### The refractive index, band gap and effective electron mass of crystals of space group C2/m

My calculations with PBE in VASP gave the refractive index, band gap and effective electron mass of the 7 crystals of space group C2/m shown in the table.

```
crystal    long-wavelength refractive index  band gap (eV)  electron mass (mₑ)
NaTi2BiO6                             2.133          2.807               1.648
Si3SnO8                               1.943          3.053               0.349
BaSnP2O8                              1.712          3.670               0.690
Na2CO3                                1.525          3.860               0.613
NaLi3C2O6                             1.518          3.991               0.765
NaLiCO3                               1.530          4.205               0.697
CsLuS2O8                              1.536          5.595               0.546
```

Of all the crystals in the table, NaTi2BiO6 has the largest effective electron mass (1.648 mₑ) and Si3SnO8 the smallest (0.349 mₑ). I could not find any clear relation between the band gap and the effective electron mass in this table. I should point out that these calculations cannot tell whether every one of these crystals can be made. Some of them exist only on paper.